The following table contains the band gaps of 9 crystals of two elements. None of the values are measured. They were obtained from calculations with AM05 in ABINIT. Before these calculations, the structures had been relaxed with PBE. While the other quantities were calculated, the mean atomic mass is obtained simply from the formula.

| crystal | structure | band gap (eV) | mean atomic mass (u) |
|---|---|---|---|
| BN | wurtzite | 5.07 | 12.41 |
| SiO2 | P4_2/mnm | 5.02 | 20.03 |
| ZnS | zinc blende | 1.98 | 48.72 |
| SiC | P6_3mc | 1.92 | 20.05 |
| SiC | zinc blende | 1.26 | 20.05 |
| Si9C | I-4 | 0.69 | 26.48 |
| Si9Ge | I-4 | 0.53 | 32.54 |
| ScN | P6_3/mmc | 0.40 | 29.48 |
| W5Mo2 | I4/mmm | 0.00 | 158.73 |

The values of band gap span the interval between W5Mo2, at 0.00 eV, and BN, at 5.07 eV. In general, the mean atomic mass is lower where the band gap is larger, with some exceptions. A case that does not fit is that of ZnS and Si9C. The band gap is 1.98 eV for ZnS and 0.69 eV for Si9C, and the mean atomic mass is 48.72 u and 26.48 u, so the crystal with the larger band gap here has the higher mean atomic mass.